## The density of states near the Fermi level, mean nearest-neighbour distance and work function of films with (110) faces that contain lithium

The calculations cover 10 films with (110) faces that contain lithium. They were run with PBEsol in the unnamed code. The table collects the resulting density of states near the Fermi level, mean nearest-neighbour distance and work function.

```
crystal                             film  DOS within 0.2 eV of the Fermi level (states/eV per atom)  mean nearest-neighbour distance (Å)  work function (eV)
Li3Zn2Ag5(110)   11 Å, Zn at the surface                                                      0.354                                2.669               4.372
Li5Cd2(110)      11 Å, Cd at the surface                                                      0.526                                2.843               3.925
Li4Cd2AgHg(110)   9 Å, Hg at the surface                                                      0.421                                2.780               3.898
Li2CdAg(110)      9 Å, Ag at the surface                                                      0.533                                2.742               3.834
Li4Cd2AgAu(110)   9 Å, Au at the surface                                                      0.491                                2.717               3.829
Li4Cd2CuAg(110)   9 Å, Cu at the surface                                                      0.532                                2.631               3.710
Li5Mg2(110)      11 Å, Mg at the surface                                                      0.539                                3.019               3.564
LiHf2Cd(110)      9 Å, Li at the surface                                                      1.071                                2.898               3.489
Li5Sc2(110)      11 Å, Sc at the surface                                                      1.204                                3.023               3.131
Li(110)          11 Å, Li at the surface                                                      0.528                                3.014               2.979
```

The work function is largest for Li3Zn2Ag5(110) (4.372 eV). It is smallest for Li(110) (2.979 eV). A higher density of states near the Fermi level usually means a smaller work function in this table. The link is a tendency, not an exact one.

An exception appears with Li5Mg2(110) and Li(110). Of the two, Li5Mg2(110) has the higher density of states near the Fermi level: 0.539 states/eV per atom versus 0.528 states/eV per atom. Its work function, however, is larger: 3.564 eV versus 2.979 eV. Split the table into two groups. The 5 crystals that contain silver average 3.929 eV in work function. The rest average 3.418 eV.